Computed elastic constant C11, mean nearest-neighbour distance, minimum optical phonon frequency and elastic constant C13 across crystals of space group P4/mmm that contain nickel

This table covers 9 crystals of space group P4/mmm that contain nickel. Their elastic constant C11, mean nearest-neighbour distance, minimum optical phonon frequency and elastic constant C13 come from MEAM calculations run in LAMMPS.

\begin{tabular}{lrrrr}
\hline
crystal & C11 (GPa) & mean nearest-neighbour distance (Å) & min. optical phonon at Γ (cm⁻¹) & C13 (GPa) \\
\hline
Mn3Co2Ni & 137.70 & 2.4574 & 127.9 & 162.0 \\
Fe4Co3Ni & 235.03 & 2.4675 & 116.4 & 191.2 \\
Mn4Co3Ni & 148.71 & 2.4558 & 97.8 & 165.1 \\
Fe2Co3Ni5 & 116.41 & 2.4527 & 87.7 & 166.4 \\
Fe3CoNi2 & 335.68 & 2.4738 & 85.5 & 150.0 \\
MnFe2Ni3 & 315.88 & 2.4953 & 81.5 & 114.8 \\
Mn3Fe2Ni5 & 100.18 & 2.4756 & 81.5 & 152.5 \\
MnFe3Ni12 & 271.83 & 2.5087 & 79.9 & 138.1 \\
Mn6FeNi7 & 70.15 & 2.4813 & 56.5 & 146.0 \\
\hline
\end{tabular}

Mn3Co2Ni has the highest minimum optical phonon frequency, 127.9 cm⁻¹, while Mn6FeNi7 has the lowest, 56.5 cm⁻¹. As the mean nearest-neighbour distance increases, the minimum optical phonon frequency mostly decreases.

Compare Mn3Co2Ni with Fe2Co3Ni5: the mean nearest-neighbour distance is 2.4574 Å against 2.4527 Å, while the minimum optical phonon frequency is 127.9 cm⁻¹ against 87.7 cm⁻¹, so Mn3Co2Ni has the higher minimum optical phonon frequency despite the larger mean nearest-neighbour distance. The mean nearest-neighbour distance barely differs between Mn3Co2Ni (2.4574 Å) and Mn4Co3Ni (2.4558 Å), while the minimum optical phonon frequency does: 127.9 cm⁻¹ against 97.8 cm⁻¹. For the rest of the table the mean minimum optical phonon frequency is 74.8 cm⁻¹, compared with 103.1 cm⁻¹ for the 5 crystals that contain cobalt.